### Maximum atomic spin moment and gap between filled and empty levels of molybdenum-doped crystals

Here are calculated maximum atomic spin moment and gap between filled and empty levels for 15 molybdenum-doped crystals. The calculations were done with HSE06 in VASP 6.6.1. I used structures that had already been relaxed with r2SCAN.

| crystal | crystal structure | defect | max. spin moment of an atom (μB) | gap between filled and empty levels (eV) |
|---|---|---|---|---|
| Ba2LaTaO6 | R-3 | Mo-doped, cell of 40 atoms | 0.80 | 1.59 |
| HfO2 | P2_1/c | Mo-doped, cell of 24 atoms | 1.69 | 3.13 |
| GaP | zinc blende | Mo-doped, cell of 32 atoms | 0.86 | 0.00 |
| LaAlO3 | R-3c | Mo-doped, cell of 40 atoms | 2.35 | 3.09 |
| Nb2Cu3O8 | P-1 | Mo-doped, cell of 26 atoms | 0.74 | 0.54 |
| YTaO4 | P2/c | Mo-doped, cell of 24 atoms | 0.82 | 2.07 |
| SiC | P6_3mc | Mo-doped, cell of 48 atoms | 1.59 | 1.25 |
| Cu2ZnSnSe4 | I-4 | Mo-doped, cell of 32 atoms | 1.70 | 1.08 |
| InCuSe2 | I-42d | Mo-doped, cell of 32 atoms | 0.85 | 0.39 |
| Cu3PSe4 | I-42m | Mo-doped, cell of 40 atoms | 1.01 | 0.74 |
| ScTaO4 | P2/c | Mo-doped, cell of 24 atoms | 0.83 | 1.89 |
| SrTiO3 | I4/mcm | Mo-doped, cell of 40 atoms | 1.47 | 0.69 |
| Y3TaO7 | Cmcm | Mo-doped, cell of 44 atoms | 0.82 | 2.09 |
| LaTaO4 | P2_1/c | Mo-doped, cell of 24 atoms | 0.82 | 1.88 |
| Cu2ZnSnS4 | I-4 | Mo-doped, cell of 40 atoms | 1.61 | 1.51 |

Gap between filled and empty levels ranges from 0.00 eV for Mo-doped GaP up to 3.13 eV for Mo-doped HfO2. I looked for a link between maximum atomic spin moment and gap between filled and empty levels here and did not find a clear one.